**Point defects in crystals that contain carbon and their maximum gap near the Fermi level, change in volume per atom and distance to the site's neighbours**

For 8 point defects in crystals that contain carbon I have computed the maximum gap near the Fermi level, change in volume per atom and distance to the site's neighbours with PBEsol, using GPAW 26.7.0. The results are collected in the table below.

```
crystal  crystal structure                                                              defect  max. gap near the Fermi level (eV)  change in volume (%)  mean distance to neighbours (Å)
Si5PbC6               P3m1                                          Al-doped, cell of 36 atoms                               1.068                   0.5                             2.03
GeC                 P6_3mc  Bi-doped, −2% biaxial strain in the (0001) plane, cell of 32 atoms                               0.957                   1.9                             2.18
Si2SnC3               P3m1                                           N-doped, cell of 24 atoms                               0.588                  -1.0                             2.04
CO2               P4_12_12                                                               25% B                               6.589                   5.0                             1.46
Si5SnC6               P3m1                                                             16.7% N                               0.608                  -0.7                             1.91
C                     R-3m                    3.12% P, +0.5% biaxial strain in the (111) plane                               3.515                   2.1                             1.71
TiSi4C5                 Cm                                           B-doped, cell of 30 atoms                               1.270                  -2.4                             1.73
SiC                 P6_3mc                                          In-doped, cell of 32 atoms                               1.587                   3.0                             2.12
```

On the whole, crystals with a larger maximum gap near the Fermi level also have a larger change in volume per atom, although the rule is not without exceptions. Consider B-doped TiSi4C5 and Bi-doped GeC. The maximum gap near the Fermi level is 1.270 eV for B-doped TiSi4C5 and 0.957 eV for Bi-doped GeC, so B-doped TiSi4C5 has the larger maximum gap near the Fermi level. Its change in volume per atom, however, is smaller: -2.4 %, as against 1.9 %. The largest change in volume per atom in the table belongs to CO2 with 25% B and the smallest to B-doped TiSi4C5. The mean change in volume per atom is -0.1 % for the 5 crystals that contain silicon and 3.0 % for all the others.